## Crystals of space group R3: calculated effective electron mass and band gap

For 13 crystals of space group R3, the effective electron mass and band gap given below were calculated with AM05 using VASP 6.6.1. Before these calculations, the crystal structures had been relaxed with PBEsol.

<table>
<tr><th>crystal</th><th>electron mass (mₑ)</th><th>band gap (eV)</th></tr>
<tr><td>Hf3Si3N8</td><td>1.01</td><td>2.731</td></tr>
<tr><td>LiSn2BiO6</td><td>0.99</td><td>1.988</td></tr>
<tr><td>SiGeSn2O6</td><td>0.87</td><td>2.087</td></tr>
<tr><td>LiZr2BiO6</td><td>0.72</td><td>3.153</td></tr>
<tr><td>ScAl2GaO6</td><td>0.46</td><td>4.747</td></tr>
<tr><td>Mg2SiGeO6</td><td>0.41</td><td>4.670</td></tr>
<tr><td>Mg2Ge2N3Cl3</td><td>0.40</td><td>1.907</td></tr>
<tr><td>Si3Ge3N8</td><td>0.37</td><td>3.113</td></tr>
<tr><td>Al4Ga3InO12</td><td>0.33</td><td>3.486</td></tr>
<tr><td>Al4GaIn3O12</td><td>0.30</td><td>2.738</td></tr>
<tr><td>HfZnCdSnO6</td><td>0.28</td><td>2.272</td></tr>
<tr><td>HfCd2SnO6</td><td>0.27</td><td>2.008</td></tr>
<tr><td>AlGa2InO6</td><td>0.26</td><td>2.728</td></tr>
</table>

No clear link between band gap and effective electron mass can be seen in these values. LiSn2BiO6 and HfCd2SnO6 show that a similar band gap need not mean a similar effective electron mass. The band gaps are 1.988 eV and 2.008 eV, the effective electron masses 0.99 mₑ and 0.27 mₑ.

Whether every crystal listed here can actually be made is not settled by these calculations, and some are purely hypothetical.